Below are the density and formation energy of 6 crystals that contain silicon, all computed with RPBE using GPAW.

```
crystal	structure	density (g/cm³)	formation energy (eV/atom)
Ru4Si3Pb	R3	9.53	-0.17
Si5Ge	P3m1	2.75	0.01
Si2GeSn3	Imm2	4.58	0.13
NiPdSi2	P4mm	6.83	-0.39
SiC	WC type	3.57	1.06
Y2Re4Si2BC	C2/m	10.25	-0.47
```

Formation energy and density mostly run opposite: a higher formation energy usually comes with a lower density. Not all crystals follow this. Ru4Si3Pb has a higher formation energy than NiPdSi2 (-0.17 eV/atom against -0.39 eV/atom) but a higher density (9.53 g/cm³ against 6.83 g/cm³). Of all entries, Y2Re4Si2BC has the highest density (10.25 g/cm³) and Si5Ge the lowest density (2.75 g/cm³).